Data on zirconium-doped crystals: distance to the site's neighbours, change in volume per atom and substitution energy

The table below lists the distance to the site's neighbours, change in volume per atom and substitution energy of 14 zirconium-doped crystals, all calculated with PET-MAD-S 1.6 in UPET.

| crystal | crystal structure | defect | mean distance to neighbours (Å) | change in volume (%) | substitution energy (eV) |
|---|---|---|---|---|---|
| YSc2InN4 | I-4m2 | Zr-doped, cell of 32 atoms | 2.2654 | 0.60 | 0.0 |
| Hf3TiAl2C2 | P3m1 | Zr-doped, cell of 32 atoms | 2.2776 | 1.30 | -0.1 |
| MoP | WC type | Zr-doped, cell of 36 atoms | 2.5228 | 1.19 | -0.9 |
| Hf2Sn2TeS7 | Cm | Zr-doped, cell of 24 atoms | 2.5766 | 0.43 | -0.1 |
| Ti2PtIrSi4 | Pm | Zr-doped, cell of 32 atoms | 2.6705 | 1.19 | 0.0 |
| Ti3TaSi8 | Cm | Zr-doped, cell of 24 atoms | 2.7405 | 2.12 | -0.1 |
| TiSi2 | P6_222 | Zr-doped, cell of 27 atoms | 2.7500 | 2.41 | 0.3 |
| TaMo | CsCl type | Zr-doped, cell of 32 atoms | 2.8390 | 0.73 | 0.6 |
| Ta | bcc | Zr-doped, cell of 32 atoms | 2.9245 | 0.71 | 0.4 |
| TiAg | P4/nmm | Zr-doped, cell of 32 atoms | 2.9382 | 1.22 | 0.2 |
| Ti2Pd | I4/mmm | Zr-doped, cell of 27 atoms | 2.9918 | 1.49 | 0.2 |
| CaCu5 | P6/mmm | Zr-doped, cell of 36 atoms | 3.0563 | -1.39 | 0.5 |
| LaB6 | Pm-3m | Zr-doped, cell of 56 atoms | 3.1162 | -0.81 | 3.1 |
| YIr2 | cubic Laves | Zr-doped, cell of 24 atoms | 3.1208 | -0.69 | 0.5 |

There is a general tendency for the distance to the site's neighbours to be larger in crystals whose substitution energy is higher. This is not without exceptions. Zr-doped TaMo, whose substitution energy of 0.6 eV is higher than that of Zr-doped Ti2Pd (0.2 eV), has a distance to the site's neighbours of 2.8390 Å, which is smaller than the 2.9918 Å of Zr-doped Ti2Pd. At one end of the range stands Zr-doped LaB6, whose substitution energy of 3.1 eV is the highest in the table, and at the other end Zr-doped MoP, with -0.9 eV.

The energies listed are for neutral defects, where atoms are exchanged with the pure elements.